The band gap and maximum zone-centre phonon frequency without LO shift given here for 7 crystals that contain tellurium are results of WC calculations carried out with GPAW 26.7.0.

\begin{tabular}{lrrr}
\hline
crystal & structure & band gap (eV) & max. phonon at Γ, no LO shift (cm⁻¹) \\
\hline
K2Te & antifluorite & 2.2 & 110.01 \\
PdTe & rock salt & 0.0 & 143.07 \\
LaTe & rock salt & 0.0 & 155.89 \\
Cd2TeSe & P-4m2 & 0.4 & 169.87 \\
PdTe & NiAs type & 0.0 & 183.89 \\
ZnTe & wurtzite & 1.3 & 184.68 \\
ZnTe & P6\_422 & 0.5 & 202.24 \\
\hline
\end{tabular}

The maximum zone-centre phonon frequency without LO shift of PdTe (NiAs type) (183.89 cm⁻¹) is close to that of ZnTe (wurtzite) (184.68 cm⁻¹), while the band gap differs markedly: 0.0 eV against 1.3 eV. The maximum zone-centre phonon frequency without LO shift and the band gap do not appear to be related in any clear way here.